The table below lists the outward shift of the neighbours and maximum shift of a host atom of 18 oxygen vacancies. All values were calculated with PBEsol in VASP.

```
crystal     crystal structure                                                                                        defect  mean outward shift of neighbours (Å)  max. shift of a host atom (Å)
Ba3HfPb2O9             P4/mmm                                                     O vacancy (site 4 of 4), cell of 29 atoms                                 0.145                           0.61
LiNbO3                    R-3                                                                   O vacancy, cell of 39 atoms                                 0.114                           0.27
WO3                 ReO3 type                                                                   O vacancy, cell of 31 atoms                                 0.101                           0.10
LiNb2O4                  Pnnm                                                     O vacancy (4-fold site), cell of 27 atoms                                 0.073                           0.28
ScTaO4                   Cmmm  O vacancy (next to 1 Sc and 2 Ta), −1.6% biaxial strain in the (001) plane, cell of 23 atoms                                 0.018                           0.22
ZrTiO4                 P2_1/m                                                     O vacancy (site 1 of 4), cell of 23 atoms                                -0.020                           0.19
SnSiO4                P-42_1m                                                     O vacancy (3-fold site), cell of 23 atoms                                -0.033                           0.59
Zr3HfO8                  Amm2                                                     O vacancy (site 5 of 6), cell of 23 atoms                                -0.051                           0.08
ZrHfO4                  P-4m2                                                    O vacancy (next to 2 Hf), cell of 23 atoms                                -0.051                           0.08
AlGaO3                     Cm                                                     O vacancy (site 5 of 6), cell of 29 atoms                                -0.058                           0.42
In2CdO4                spinel                                                                   O vacancy, cell of 27 atoms                                -0.083                           0.34
MgZn4CdO6                Pmm2                                           O vacancy (next to 1 Mg and 3 Zn), cell of 23 atoms                                -0.109                           0.29
CaSiO3                    P-1                                                     O vacancy (site 4 of 9), cell of 29 atoms                                -0.144                           0.16
MgIr2O4                spinel                                                                   O vacancy, cell of 27 atoms                                -0.161                           0.25
RuBiO3                    R3c                                                                   O vacancy, cell of 29 atoms                                -0.180                           0.46
ZnCdO2                    R3m                                           O vacancy (next to 3 Cd and 1 Zn), cell of 27 atoms                                -0.196                           0.33
Hf2SiGeO8                 I-4                                                    O vacancy (next to 1 Si), cell of 23 atoms                                -0.215                           0.22
Li4SO3                   P3m1                                                     O vacancy (site 1 of 3), cell of 31 atoms                                -0.249                           0.25
```

There is no clear trend linking the outward shift of the neighbours to the maximum shift of a host atom in this set. Of all entries, the O vacancy in Ba3HfPb2O9 has the largest outward shift of the neighbours (0.145 Å) and the O vacancy in Li4SO3 has the smallest outward shift of the neighbours (-0.249 Å).